Ionisation energy and electron affinity of sheets that contain selenium

The ionisation energy and electron affinity of 12 sheets that contain selenium were calculated with HSE06@PBE in GPAW, and the results are collected in the following table. Prior to these calculations, all structures were relaxed with r2SCAN+D3(BJ).

\begin{tabular}{lrrr}
\hline
crystal & form & ionisation energy (eV) & electron affinity (eV) \\
\hline
BiSbTeSe2 & 3 layers & 5.595 & 4.5 \\
Zr2HfSe6 & 2 layers & 6.021 & 4.7 \\
ZrSeS & 2 layers & 6.311 & 4.9 \\
BiSbTe2Se & 2 layers & 5.158 & 4.3 \\
HfSe2 & 4 layers & 5.971 & 4.7 \\
GeSn2Se6 & single layer & 6.309 & 5.2 \\
GaInSe2 & 2 layers & 6.037 & 4.3 \\
Hf2Se3S & 2 layers & 6.137 & 4.7 \\
ZrHf4Se10 & single layer & 5.989 & 4.6 \\
SnSeS & 2 layers & 6.572 & 5.0 \\
Hf3SeS5 & single layer & 6.737 & 4.7 \\
MoSe2 & single layer & 5.474 & 3.4 \\
\hline
\end{tabular}

A higher ionisation energy is, for most entries, accompanied by a larger electron affinity. One exception concerns GaInSe2 and HfSe2. The ionisation energy is higher for GaInSe2 (6.037 eV) than for HfSe2 (5.971 eV), whereas the electron affinity is smaller for GaInSe2 (4.3 eV) than for HfSe2 (4.7 eV). Hf3SeS5 and BiSbTe2Se mark the two ends of the ionisation energy range, at 6.737 eV and 5.158 eV respectively. Averaged over the 4 crystals that contain sulfur, the ionisation energy is 6.439 eV. For the remaining crystals the mean is 5.819 eV.